## Effective electron masses for a set of crystals that contain titanium

Collected here are the effective electron masses of 12 crystals that contain titanium, as obtained from vdW-DF-C09 calculations in SIESTA. As for the mean atomic mass, it follows from the formula rather than from the calculations.

```
crystal	structure	electron mass (mₑ)	mean atomic mass (u)
TiGe2O6	C2/c	1.41	32.12
TiGe4SnO12	C2	0.45	36.06
Mg2HfTiO6	P4/mmm	0.29	37.10
SrTi2SnO6	P4/mmm	0.59	39.81
CdTiO3	I4/mcm	0.32	41.65
BaSrTi2O6	Pm	0.62	41.67
Sr2TiSnO6	P4/mmm	0.64	43.78
BaTiO3	Amm2	0.65	46.64
Sr2HfTiO6	C2/m	0.70	49.76
Ba2TiSnO6	Fm-3m	0.45	53.72
Ba2TiPbO6	Fm-3m	0.35	62.57
HfTiPb2O6	P4mm	0.77	73.68
```

Of all the entries, TiGe2O6 reaches the largest effective electron mass and Mg2HfTiO6 the smallest effective electron mass, at 1.41 mₑ and 0.29 mₑ respectively. Judging from these values, mean atomic mass and effective electron mass are not related in any evident manner.